## Crystals of three elements: minimum direct gaps

For 14 crystals of three elements, the table gives the minimum direct gaps obtained from TASK calculations in GPAW. The crystal structures had been relaxed with PBE before these calculations. The mean atomic mass is not a calculated result but follows from the formula.

```
crystal                    minimum direct gap (eV)  mean atomic mass (u)
MgTiO3 (R-3)                                  4.46                    24
ZnAl2O4 (spinel)                              5.68                    26
SrTiO3 (cubic perovskite)                     2.98                    37
CsMgF3 (cubic perovskite)                    10.46                    43
BaTiO3 (R-3)                                  4.35                    47
AlCuSe2 (I-42d)                               2.07                    62
Na3I2Br (P-3m1)                               6.53                    67
PbZrO3 (Amm2)                                 4.36                    69
Al3InSb4 (Pmm2)                               1.91                    85
AlCuTe2 (I-42d)                               2.20                    86
HfPbO3 (cubic perovskite)                     3.88                    87
CdSnSe2 (P3m1)                                2.25                    97
CeAg2As2 (P-3m1)                              0.68                   101
Zn3CdTe4 (P3m1)                               2.07                   102
```

Among these crystals, CsMgF3 has the largest minimum direct gap, at 10.46 eV, while CeAg2As2 has the smallest, at 0.68 eV. Crystals with a larger minimum direct gap mostly have a lower mean atomic mass. The tendency does not hold for HfPbO3 and AlCuSe2. Of the two, HfPbO3 has the larger minimum direct gap (3.88 eV against 2.07 eV), while its mean atomic mass is higher: 87 u against 62 u. Also at odds with the tendency are Na3I2Br and SrTiO3. With 6.53 eV against 2.98 eV, Na3I2Br has the larger minimum direct gap, while its mean atomic mass is higher (67 u compared with 37 u for SrTiO3).